# Calculated transverse speed of sound, Young's modulus and elastic constant C11 of crystals of three elements

For 13 crystals of three elements, the transverse speed of sound, Young's modulus and elastic constant C11 were computed with PBEsol. The program used was VASP. The table summarises the results.

```
crystal,structure,transverse speed of sound (km/s),Young's modulus (GPa),C11 (GPa)
BaTiSe3,P3m1,1.94,54.1,82.7
Mg2SiSe4,spinel,2.64,76.8,94.4
Ga5InAs6,P3m1,2.65,94.8,119.4
Sr3PN,Pm-3m,3.24,101.0,128.7
ZnSiO3,R-3c,3.06,112.2,250.6
Mg2Pt3O8,R-3m,2.28,117.2,250.7
AlBAs2,R3m,3.72,146.3,165.7
SiGe2C,P-4m2,4.00,184.9,204.7
GaInN2,I-42d,3.37,195.4,220.4
Sc3PbC,Pm-3m,3.60,196.8,229.8
NbGaFe2,Heusler,3.67,314.1,383.9
TiIr2W,P4/mmm,2.69,330.6,536.8
Hf3AlB8,P6/mmm,4.73,497.3,575.0
```

The Young's modulus ranges from 54.1 GPa for BaTiSe3 to 497.3 GPa for Hf3AlB8. Broadly speaking, the Young's modulus increases with the elastic constant C11 in this set, so that a higher elastic constant C11 generally means a higher Young's modulus. The tendency does not hold for every pair. Compare ZnSiO3 and SiGe2C: ZnSiO3 has the higher elastic constant C11 (250.6 GPa against 204.7 GPa), while its Young's modulus is lower (112.2 GPa against 184.9 GPa). The same kind of deviation appears for Mg2Pt3O8 and GaInN2. The elastic constant C11 is higher for Mg2Pt3O8 (250.7 GPa) than for GaInN2 (220.4 GPa), and yet Mg2Pt3O8 has the lower Young's modulus, 117.2 GPa compared with 195.4 GPa.